## Project table of crystals of space group Cmmm with band gap and volume per atom

Below are calculated band gap and volume per atom for 15 crystals of space group Cmmm. The method throughout is PBE+D3(BJ), and the code is CP2K. The mean atomic mass is not a calculated result. It follows directly from the formula.

```
crystal    mean atomic mass (u)  band gap (eV)  volume per atom (Å³)
LaSn2                    125.44          0.000                 28.83
Ga2CdAs2                  80.34          0.000                 20.61
Te                       127.60          0.000                 31.75
LaBi2                    185.62          0.000                 31.60
LaAl2                     64.29          0.000                 22.90
AuBiH4                    68.33          0.000                 12.87
Sr4BiSb                  113.54          0.000                 37.50
AuBiF4                    80.32          0.425                 19.46
AuBiBr4                  120.93          0.442                 32.63
SnTeO4                    51.72          0.511                 13.87
SiSn3O8                   42.68          0.744                 11.33
AuBiCl4                   91.29          0.798                 28.71
SnSiO4                    35.13          1.699                 10.15
SiGeO4                    27.45          2.640                  8.77
K2BiSbF12                 39.81          2.809                 17.92
```

Do not expect a clean trend down the group here: in AuBiF4 0.425 eV, AuBiCl4 0.798 eV, AuBiBr4 0.442 eV the band gap neither rises nor falls throughout. There is a rough trend in the table: a higher mean atomic mass mostly comes with a smaller band gap. An exception to watch for is AuBiBr4. Its mean atomic mass of 120.93 u is above the 64.29 u of LaAl2, and still its band gap (0.442 eV) is larger than that of LaAl2 (0.000 eV). Split the table in two: the 3 crystals that contain silicon average 1.694 eV in band gap, and the rest average 0.415 eV.